We look at the mean nearest-neighbour distance and band gap of 9 crystals that contain zinc. The numbers are calculated, not measured. The method is PW91, and the program is Quantum ESPRESSO. The mean atomic mass is not a calculated result. It follows directly from the formula.

| crystal | structure | mean nearest-neighbour distance (Å) | band gap (eV) | mean atomic mass (u) |
|---|---|---|---|---|
| Zn2PbSbP | P4mm | 2.72 | 0.000 | 98 |
| Zn2SeS | P3m1 | 2.39 | 1.371 | 60 |
| Zn3SeS2 | P3m1 | 2.37 | 1.408 | 57 |
| ZnAg2Ge | Heusler | 2.84 | 0.000 | 88 |
| LiZn | Fd-3m | 2.67 | 0.000 | 36 |
| LiZnSb | P6_3mc | 2.75 | 0.426 | 65 |
| ZnO | rock salt | 2.16 | 0.802 | 41 |
| Zn2TeS | P3m1 | 2.44 | 0.200 | 73 |
| ZnO | P4_2/mnm | 1.96 | 0.791 | 41 |

Consider the 3 crystals that contain sulfur. Their band gap averages 0.993 eV. For all other crystals, the average is 0.337 eV. The mean nearest-neighbour distance and the band gap tend to move in opposite directions. A larger mean nearest-neighbour distance mostly comes with a smaller band gap. Compare Zn2SeS with ZnO (P4_2/mnm). The mean nearest-neighbour distance of Zn2SeS is larger, 2.39 Å against 1.96 Å. But the band gap of Zn2SeS is larger, 1.371 eV against 0.791 eV. Likewise, compare LiZnSb with LiZn. The mean nearest-neighbour distance of LiZnSb is 2.75 Å, and that of LiZn is 2.67 Å. The larger mean nearest-neighbour distance belongs to LiZnSb. The band gap of LiZnSb is nevertheless larger, with 0.426 eV against 0.000 eV.